Table contents: band gaps of 8 crystals of three elements, from r2SCAN calculations performed with Quantum ESPRESSO. Structural relaxation was performed with PBEsol before the property calculations. Mean atomic mass is determined by the formula and was not computed.

```
crystal  structure  mean atomic mass (u)  band gap (eV)
ScNbO4        P2_1                    34           3.14
Rb2PdC2      P-3m1                    60           1.68
LiCuO         Cmme                    29           1.36
KNbS3         Amm2                    46           0.16
NaLiO4        P2/m                    16           0.00
TiMoN         P3m1                    53           0.00
VFeC          P3m1                    40           0.00
NiPtRu2     P4/mmm                   114           0.00
```

Crystals that contain oxygen (3 in total) show a mean band gap of 1.50 eV, compared with 0.37 eV for the others. No correlation between band gap and mean atomic mass can be identified from these values.